Crystals of the CsCl type and their density of states near the Fermi level and Fermi velocity

The density of states near the Fermi level and Fermi velocity of 11 crystals of the CsCl type were computed with LDA+SOC in Elk 10.4.9. The table collects the results. Before these calculations, the structures were relaxed with PBEsol. The mean atomic mass is not a calculated result. It follows from the formula.

| crystal | DOS within 0.2 eV of the Fermi level (states/eV per atom) | mean atomic mass (u) | mean Fermi velocity (×10⁵ m/s) |
|---|---|---|---|
| HfRh | 0.9 | 141 | 5.522 |
| ZrNi | 1.1 | 75 | 4.438 |
| AlRu | 0.8 | 64 | 5.640 |
| ZnNi | 0.6 | 62 | 4.605 |
| AlPt | 0.3 | 111 | 9.255 |
| YRh | 0.5 | 96 | 4.720 |
| TiNi | 1.4 | 53 | 3.447 |
| AlNi | 0.4 | 43 | 7.136 |
| CdAu | 0.2 | 155 | 14.902 |
| YZn | 1.2 | 77 | 2.769 |
| BeNi | 0.5 | 34 | 4.256 |

Of all entries, CdAu has the highest Fermi velocity (14.902 ×10⁵ m/s). YZn has the lowest (2.769 ×10⁵ m/s). The Fermi velocity tends to be lower in crystals whose density of states near the Fermi level is higher. The tendency does not hold for HfRh and BeNi. Although the density of states near the Fermi level of HfRh is higher (0.9 states/eV per atom against 0.5 states/eV per atom), its Fermi velocity is higher (5.522 ×10⁵ m/s against 4.256 ×10⁵ m/s).